Computed density, mean nearest-neighbour distance and formation energy of crystals of space group P6/mmm

Computed values of the density, mean nearest-neighbour distance and formation energy are given for 13 crystals of space group P6/mmm. We used PBE within SIESTA 5.4.2. Unlike the other columns, the mean atomic mass comes from the formula.

| crystal | mean atomic mass (u) | density (g/cm³) | mean nearest-neighbour distance (Å) | formation energy (eV/atom) |
|---|---|---|---|---|
| MoO3 | 36 | 3.91 | 1.912 | -1.96 |
| LaIr3SiGe | 136 | 12.82 | 2.605 | -0.78 |
| NbB2 | 38 | 6.82 | 2.015 | -0.77 |
| VB2 | 24 | 5.08 | 1.926 | -0.76 |
| LaPt5 | 186 | 16.22 | 2.792 | -0.75 |
| BaAu2 | 177 | 10.03 | 3.058 | -0.74 |
| TaB2 | 68 | 12.15 | 2.010 | -0.69 |
| LaCu5 | 76 | 7.97 | 2.618 | -0.14 |
| InNi | 87 | 8.09 | 2.658 | -0.09 |
| NaCdC12 | 20 | 2.43 | 1.710 | 0.06 |
| AgSn2 | 115 | 7.60 | 3.073 | 0.17 |
| AgBi2 | 175 | 10.04 | 3.223 | 0.22 |
| CaLi9Co2 | 18 | 1.78 | 2.640 | 0.27 |

Crystals with a larger mean nearest-neighbour distance tend to have a higher mean atomic mass. The trend is not strict. The trend does not hold for CaLi9Co2 and TaB2. CaLi9Co2 has a mean nearest-neighbour distance of 2.640 Å, which is larger than the 2.010 Å of TaB2. Its mean atomic mass of 18 u is still lower than the 68 u of TaB2. The trend likewise fails for InNi and LaIr3SiGe. With 2.658 Å against 2.605 Å, InNi has the larger mean nearest-neighbour distance. The mean atomic mass of InNi (87 u) is still lower than that of LaIr3SiGe (136 u).